Below are the band gap and mean nearest-neighbour distance of 9 crystals of the CdI2 type. We calculated them with HSE06+D3, using VASP 6.6.1. One column is different: the mean atomic mass is taken from the formula, not from the calculations.

| crystal | mean atomic mass (u) | band gap (eV) | mean nearest-neighbour distance (Å) |
|---|---|---|---|
| NiO2 | 30.23 | 2.66 | 1.85 |
| ZrSe2 | 83.06 | 1.01 | 2.68 |
| SnSe2 | 92.22 | 1.45 | 2.70 |
| HfS2 | 80.87 | 1.97 | 2.53 |
| TiS2 | 37.33 | 0.56 | 2.40 |
| HfSe2 | 112.14 | 1.15 | 2.66 |
| SiSe2 | 62.01 | 1.13 | 2.44 |
| SiS2 | 30.74 | 2.26 | 2.29 |
| SnS2 | 60.94 | 2.48 | 2.56 |

- On the whole, a crystal with a larger mean nearest-neighbour distance also has a higher mean atomic mass. This is a tendency, not a law.
- ZrSe2 is an exception. Its mean nearest-neighbour distance is larger than that of HfSe2 (2.68 Å against 2.66 Å). Yet its mean atomic mass is lower: 83.06 u against 112.14 u.
- Of all the crystals here, SnSe2 has the largest mean nearest-neighbour distance: 2.70 Å. At the other end sits NiO2, with 1.85 Å.